We calculated the band gap and electron affinity of 9 films with (010) faces with PBE, using PySCF, and list them in the following table. All calculations used structures relaxed beforehand with PBEsol.

```
crystal        crystal structure                     film  band gap (eV)  electron affinity (eV)
BaPCl(010)                    Cc                    4.7 Å          1.293                   2.406
Ag2Se(010)                  Cmcm                   11.6 Å          0.891                   4.236
CdAs(010)                   Pbca                   11.7 Å          0.482                   4.104
CdHg2Te3(010)                  –  14 Å, Te at the surface          0.813                   4.168
Ge2SnTe3(010)                 Cm                    4.2 Å          0.494                   3.996
CsPbBr3(010)                Pnma                    4.5 Å          3.869                   2.527
LaSi(010)                   Pnma                    4.0 Å          0.212                   2.279
InAlN2(010)               Pmc2_1                    5.8 Å          1.281                   3.950
In3SbP2(010)                Imm2                   12.9 Å          0.516                   4.128
```

Compared across the table, band gap and electron affinity follow no evident pattern. BaPCl(010) and InAlN2(010) have nearly the same band gap, 1.293 eV and 1.281 eV, but their electron affinity differs clearly, 2.406 eV against 3.950 eV. Values of band gap range from 0.212 eV for LaSi(010) to 3.869 eV for CsPbBr3(010).